For 8 crystals of space group Pm that contain phosphorus, the lattice parameter a, lattice parameter b and effective hole mass were computed at the LDA level with VASP 6.6.1. The table gives the results.

```
crystal,a (Å),b (Å),hole mass (mₑ)
Ga2AsP,6.738,3.89,0.149
YAlGa2P4,6.413,3.91,0.806
AlInAsP,7.022,4.06,0.179
AlGaSbP,5.721,4.07,0.288
GaIn5P6,7.058,4.07,0.126
Al2In2As3P,5.775,4.08,0.380
GaIn7As2P6,7.137,4.12,0.084
AlIn7As2P6,7.137,4.13,0.116
```

- As the lattice parameter a grows, the effective hole mass tends to fall, though not in every case.
- Compare YAlGa2P4 and AlGaSbP: the lattice parameter a is 6.413 Å for YAlGa2P4 and 5.721 Å for AlGaSbP, while the effective hole mass is 0.806 mₑ and 0.288 mₑ. Against the tendency, the effective hole mass of YAlGa2P4 is larger.
- The 5 crystals that contain aluminium have a mean lattice parameter a of 6.414 Å, the others one of 6.978 Å.